Point defects in crystals that contain nitrogen and their calculated distance to the site's neighbours and change in volume per atom

For 15 point defects in crystals that contain nitrogen, the distance to the site's neighbours and change in volume per atom given below were calculated at the PET-OMat-S level using UPET.

| crystal | crystal structure | defect | mean distance to neighbours (Å) | change in volume (%) |
|---|---|---|---|---|
| Ta3Nb5N8 | P3m1 | 4.17% C | 2.24 | 0.2 |
| Ti2VN3 | I4/mmm | Fe-doped, cell of 30 atoms | 2.14 | 0.4 |
| AlN | wurtzite | P-doped, cell of 36 atoms | 2.21 | 4.1 |
| Ge2SiN4 | Pm | C-doped, cell of 28 atoms | 1.86 | 0.9 |
| HfTi2N3 | I4/mmm | 10% Zr | 2.25 | 1.6 |
| ZrHfN2 | C2/m | 6.25% C | 2.27 | 0.5 |
| GaW3N | Pm-3m | 14.3% S | 2.33 | 4.2 |
| Y2ScInN4 | I-4m2 | Ti-doped, cell of 32 atoms | 2.23 | -1.4 |
| ScIn5N6 | R3 | C-doped, cell of 24 atoms | 2.18 | 0.8 |
| Al3Ga3P4N2 | Cm | 11.1% Cd | 2.25 | 1.2 |
| Mg4VN4 | P-43m | 12.5% C | 2.17 | 0.6 |
| CaN2 | I4/mmm | 10% C | 1.21 | 1.8 |
| AlGa3P2N2 | Pm | S-doped, cell of 32 atoms | 2.38 | 0.0 |
| Al2PN | R3m | 7.14% Si | 1.81 | -0.4 |
| La3Si2N3O4 | Immm | 25% F | 2.70 | 3.7 |

The largest change in volume per atom in the table belongs to GaW3N with 14.3% S (4.2 %). The smallest belongs to Ti-doped Y2ScInN4 (-1.4 %). Within this set, the distance to the site's neighbours shows no consistent dependence on the change in volume per atom.